ABINIT calculations at the PBEsol+U level were carried out for 6 crystals of two elements, and the resulting degree of spin polarisation near the Fermi level, net spin moment per atom and density of states near the Fermi level are tabulated below. Prior to these calculations, all structures were relaxed using PBEsol.

```
crystal           degree of spin polarisation (%)  net moment per atom (μB)  DOS within 0.2 eV of the Fermi level (states/eV per atom)
EuB6 (Pm-3m)                                 70.4                       1.0                                                       0.12
GdAg (CsCl type)                             27.9                       3.8                                                       0.97
GdCd (CsCl type)                             69.9                       3.9                                                       1.75
GdN (rock salt)                              89.8                       3.5                                                       0.05
EuSe (rock salt)                             99.3                       3.5                                                       0.11
EuO (rock salt)                              97.6                       3.5                                                       0.29
```

The net spin moment per atom ranges from 1.0 μB for EuB6 to 3.9 μB for GdCd. The net spin moment per atom is mostly larger where the density of states near the Fermi level is higher. Against this trend, the net spin moment per atom of EuB6 (1.0 μB) is smaller than that of GdN (3.5 μB), even though the density of states near the Fermi level of EuB6 (0.12 states/eV per atom) is higher than that of GdN (0.05 states/eV per atom). When the 3 crystals that contain gadolinium are taken separately, their mean net spin moment per atom is 3.7 μB, against 2.7 μB for all others.